# Change in volume per atom and distance to the site's neighbours of point defects in crystals that contain gold

Here are the change in volume per atom and distance to the site's neighbours of 6 point defects in crystals that contain gold, as obtained from PET-OMat-S calculations with UPET 0.3.1.

```
crystal  crystal structure                                                                defect  change in volume (%)  mean distance to neighbours (Å)
Be5Au                F-43m                                                                20% Si                18.292                            2.240
Ti3Au                Pm-3n                                                              12.5% Ni                −1.157                            2.798
AuPd                  R-3m  Pt-doped, −0.5% biaxial strain in the (0001) plane, cell of 32 atoms                −0.249                            2.825
Au4Ru                 R-3m                      25% Pt, +1.5% biaxial strain in the (0001) plane                 0.460                            2.872
AuSn             NiAs type                                            Bi-doped, cell of 32 atoms                 0.687                            3.000
ThAu                  Cmcm                                            Ba-doped, cell of 24 atoms                 2.213                            3.300
```

For this set, knowing the change in volume per atom tells you little about the distance to the site's neighbours.